Arsenic interstitials: defect formation energy and maximum shift of a host atom

For 12 arsenic interstitials, the table gives the defect formation energy and maximum shift of a host atom obtained from MACE-MPA-0 calculations in MACE 0.3.16.

| crystal | crystal structure | defect | defect formation energy (eV) | max. shift of a host atom (Å) |
|---|---|---|---|---|
| AlInBiAs | Pm | As interstitial, cell of 33 atoms | 0.844 | 1.382 |
| Ga2In2As3P | R3m | As interstitial, cell of 33 atoms | 2.140 | 1.288 |
| AlInAs2 | P-4m2 | As interstitial, cell of 33 atoms | 2.151 | 1.284 |
| Al4Sb3As | P-43m | As interstitial, cell of 33 atoms | 1.899 | 1.239 |
| Ga5InAs6 | Pmm2 | As interstitial, cell of 25 atoms | 2.536 | 1.253 |
| LaOs4As12 | Im-3 | As interstitial, cell of 35 atoms | 2.971 | 1.305 |
| AlAs | wurtzite | As interstitial, cell of 37 atoms | 3.362 | 1.312 |
| Ga2SbAs | P3m1 | As interstitial, cell of 37 atoms | 1.631 | 1.298 |
| Al2SbAs | P3m1 | As interstitial, cell of 49 atoms | 2.054 | 2.081 |
| InAs | zinc blende | As interstitial, cell of 33 atoms | 2.538 | 1.303 |
| Ga2AsN | P3m1 | As interstitial, cell of 33 atoms | 2.442 | 2.289 |
| AlGa2As3 | P3m1 | As interstitial, cell of 25 atoms | 2.841 | 0.760 |

For these crystals, knowing the maximum shift of a host atom says little about the defect formation energy. The defects are neutral, and their energies are for atoms exchanged with the pure elements.